Crystals that contain indium: mean nearest-neighbour distance, density and formation energy

The mean nearest-neighbour distance, density and formation energy given here for 9 crystals that contain indium were calculated, with r2SCAN as the method and the unnamed code as the code.

| crystal | structure | mean nearest-neighbour distance (Å) | density (g/cm³) | formation energy (eV/atom) |
|---|---|---|---|---|
| In2Se3 | Immm | 2.71 | 5.823 | −0.5841 |
| InAg2BS4 | I-4 | 2.17 | 4.820 | −0.4702 |
| In5AsP2N2 | Cm | 2.30 | 5.685 | −0.1466 |
| Ga2In2Bi3As | Pmm2 | 2.72 | 6.814 | −0.0926 |
| InFeAgPd | F-43m | 2.77 | 9.746 | −0.0347 |
| AlIn2Sb3 | P-3m1 | 2.94 | 6.463 | −0.0198 |
| In6AsPN4 | P3m1 | 2.25 | 6.228 | −0.0183 |
| In3Ag4Au | P-6m2 | 2.93 | 9.925 | 0.0380 |
| InFe2Pb | Imm2 | 2.70 | 9.280 | 0.1711 |

At the top of the range in mean nearest-neighbour distance sits AlIn2Sb3 with 2.94 Å, and at the bottom InAg2BS4 with 2.17 Å. In most cases, the crystal with the larger mean nearest-neighbour distance also has the higher density. An example that does not fit is AlIn2Sb3, whose mean nearest-neighbour distance (2.94 Å) is larger than that of InFeAgPd (2.77 Å), although its density (6.463 g/cm³) is lower than that of InFeAgPd (9.746 g/cm³). The mean nearest-neighbour distance barely separates In2Se3 and InFe2Pb, at 2.71 Å and 2.70 Å. The density does: 5.823 g/cm³ against 9.280 g/cm³.